This brief covers 9 point defects in crystals that contain oxygen. Their distance to the site's neighbours and change in volume per atom were calculated with PBE+D3, run in SIESTA 5.4.2.

| crystal | crystal structure | defect | mean distance to neighbours (Å) | change in volume (%) |
|---|---|---|---|---|
| CdO | rock salt | Cl-doped, cell of 32 atoms | 2.6006 | 3.84 |
| MgZn4O5 | I-4m2 | 20% Cl | 2.5664 | 17.53 |
| BaSn2PbO6 | Amm2 | 16.7% F | 2.3587 | 10.24 |
| GeSnO4 | Cmmm | Bi-doped, cell of 24 atoms | 2.2088 | 7.05 |
| SnSiO4 | Cmmm | Bi-doped, cell of 24 atoms | 2.1972 | 3.88 |
| MgZn5O6 | P3m1 | 16.7% N | 2.0429 | 1.50 |
| Mg6ZnSnO8 | C2/m | 8.33% Al | 1.9463 | 0.66 |
| MgZn3O4 | I-42m | Ga-doped, cell of 32 atoms | 1.9274 | 1.16 |
| SrCu2O2 | I4_1/amd | 25% N | 1.8268 | 0.40 |

On the whole, the distance to the site's neighbours rises with the change in volume per atom. Compare BaSn2PbO6 with 16.7% F with Cl-doped CdO: the change in volume per atom is 10.24 % against 3.84 %, so larger for BaSn2PbO6 with 16.7% F, while the distance to the site's neighbours of BaSn2PbO6 with 16.7% F is smaller, 2.3587 Å against 2.6006 Å.